Calculated elastic constant C11, elastic constant C12 and elastic constant C33 of crystals of space group I-42d

For 7 crystals of space group I-42d, the elastic constant C11, elastic constant C12 and elastic constant C33 were computed at the PBEsol level with VASP 6.6.1. The results are collected in the table.

| crystal | C11 (GPa) | C12 (GPa) | C33 (GPa) |
|---|---|---|---|
| TiAlN2 | 282.4 | 161 | 253.35 |
| TiCdN2 | 200.2 | 125 | 180.20 |
| MgSnN2 | 167.0 | 104 | 173.11 |
| AlAgO2 | 154.7 | 128 | 141.62 |
| GaCuTe2 | 79.2 | 45 | 78.34 |
| ZnSnSb2 | 68.5 | 37 | 69.50 |
| NaAlSe2 | 67.2 | 25 | 24.13 |

Among the crystals listed, TiAlN2 has the highest elastic constant C11, at 282.4 GPa, and NaAlSe2 the lowest, at 67.2 GPa. When the crystals are sorted by elastic constant C11, they appear in exactly the same order as when sorted by elastic constant C33. A mean elastic constant C11 of 216.5 GPa is found for the 3 crystals that contain nitrogen, compared with 92.4 GPa for the remainder.